### Table of electron affinity and band gap for films with (11-20) faces

For each of 10 films with (11-20) faces, the table shows the electron affinity and band gap. These figures were computed with RPBE, using GPAW. The structures were relaxed with a different method, PBEsol, before these calculations.

| crystal | crystal structure | film | electron affinity (eV) | band gap (eV) |
|---|---|---|---|---|
| GaInAsN(11-20) | P3m1 | 7.2 Å | 4.2 | 0.307 |
| AlGa2AsP2(11-20) | P3m1 | 5.9 Å | 4.8 | 0.404 |
| Cu2AsBr(11-20) | P3m1 | 5.3 Å | 3.8 | 0.412 |
| Hg2SeS(11-20) | P3m1 | 8.5 Å | 4.5 | 0.987 |
| Ga2Te3(11-20) | R-3m | 4.1 Å | 3.8 | 1.129 |
| MgCd2O3(11-20) | P3m1 | 6.9 Å | 4.3 | 1.191 |
| In3AsP2(11-20) | P3m1 | 8.4 Å | 3.8 | 1.235 |
| ZnCdTe2(11-20) | R3m | 8.9 Å | 3.3 | 1.800 |
| AlAs(11-20) | wurtzite | 4.0 Å | 3.4 | 2.069 |
| MgZnSe2(11-20) | R3m | 8.2 Å | 3.5 | 2.440 |

In most pairs of crystals, the one with the larger electron affinity has the smaller band gap. MgCd2O3(11-20) and Cu2AsBr(11-20) go against this. Although MgCd2O3(11-20) has the larger electron affinity of the two (4.3 eV and 3.8 eV), its band gap of 1.191 eV is larger than the 0.412 eV of Cu2AsBr(11-20).

The tendency also fails for Hg2SeS(11-20) and GaInAsN(11-20). With 4.5 eV against 4.2 eV, Hg2SeS(11-20) has the larger electron affinity, but its band gap is larger: 0.987 eV compared with 0.307 eV for GaInAsN(11-20). The 3 crystals that contain gallium have a mean electron affinity of 4.3 eV. For the others, the mean is 3.8 eV.